The longitudinal speed of sound, maximum zone-centre phonon frequency without LO shift and estimated Vickers hardness given here for 14 crystals that contain gallium were obtained by calculation, using PET-MAD-S 1.6+D3(BJ) as implemented in UPET.

| crystal | longitudinal speed of sound (km/s) | max. phonon at Γ, no LO shift (cm⁻¹) | estimated Vickers hardness (GPa) |
|---|---|---|---|
| Al3GaB2N6 (P1) | 10.7 | 921 | 24.45 |
| Al5GaN6 (P31m) | 9.8 | 734 | 18.83 |
| AlGaInN3 (P3m1) | 7.2 | 781 | 13.20 |
| GaBP2 (R3m) | 7.7 | 725 | 12.47 |
| GaAlP2 (P3m1) | 6.8 | 442 | 7.46 |
| Ga4InAs5 (I-4) | 4.6 | 259 | 5.65 |
| GaSb (zinc blende) | 4.0 | 227 | 4.37 |
| GaIn4As5 (Imm2) | 4.1 | 245 | 4.17 |
| Ga3InSb4 (P3m1) | 3.9 | 222 | 4.09 |
| Al4GaSb5 (R3m) | 4.4 | 328 | 4.03 |
| Al2Ga2InSb5 (Cm) | 4.1 | 322 | 3.90 |
| GaInSb2 (P3m1) | 3.7 | 209 | 3.73 |
| GaIn5Sb4P2 (Cm) | 3.9 | 325 | 3.62 |
| Ga2In3Sb5 (Cm) | 3.7 | 210 | 3.59 |

Looking at the longitudinal speed of sound and the estimated Vickers hardness side by side, the two tend to rise together. Not every pair follows the trend. Al4GaSb5, whose longitudinal speed of sound is higher than that of GaSb (4.4 km/s versus 4.0 km/s), has an estimated Vickers hardness of 4.03 GPa, which is lower than the 4.37 GPa found for GaSb. Averaged over the 3 crystals that contain nitrogen, the estimated Vickers hardness is 18.83 GPa. For the remaining crystals the mean is 5.19 GPa.